We calculated the effective electron mass and band gap of 9 crystals of space group R3 with WC, using SIESTA 5.4.2, and collect the values below. The crystal structures had been relaxed with PBE before these calculations. The mean atomic mass column is computed from the chemical formula alone.

```json
[
  {"crystal": "LuIn3O6", "electron mass (mₑ)": 0.21, "mean atomic mass (u)": 61.54, "band gap (eV)": 1.563},
  {"crystal": "ScIn3O6", "electron mass (mₑ)": 0.25, "mean atomic mass (u)": 48.54, "band gap (eV)": 1.861},
  {"crystal": "AlIn3O6", "electron mass (mₑ)": 0.18, "mean atomic mass (u)": 46.74, "band gap (eV)": 1.428},
  {"crystal": "AlGaIn2O6", "electron mass (mₑ)": 0.20, "mean atomic mass (u)": 42.23, "band gap (eV)": 1.724},
  {"crystal": "Al2GaInO6", "electron mass (mₑ)": 0.28, "mean atomic mass (u)": 33.45, "band gap (eV)": 2.854},
  {"crystal": "ScAl2InO6", "electron mass (mₑ)": 0.40, "mean atomic mass (u)": 30.97, "band gap (eV)": 3.263},
  {"crystal": "Sc2AlGaO6", "electron mass (mₑ)": 0.59, "mean atomic mass (u)": 28.26, "band gap (eV)": 4.395},
  {"crystal": "MgTi2ZnO6", "electron mass (mₑ)": 3.12, "mean atomic mass (u)": 28.14, "band gap (eV)": 3.254},
  {"crystal": "ScAl2GaO6", "electron mass (mₑ)": 0.43, "mean atomic mass (u)": 26.46, "band gap (eV)": 4.327}
]
```

In most pairs of crystals, the one with the larger band gap also has the larger effective electron mass. An exception appears between ScAl2GaO6 (band gap 4.327 eV, effective electron mass 0.43 mₑ) and MgTi2ZnO6 (band gap 3.254 eV, effective electron mass 3.12 mₑ). The band gap is larger for ScAl2GaO6, but its effective electron mass is smaller. The band gap barely separates ScAl2InO6 (3.263 eV) from MgTi2ZnO6 (3.254 eV), while the effective electron mass does: 0.40 mₑ against 3.12 mₑ.

WC usually gives band gaps smaller than those measured.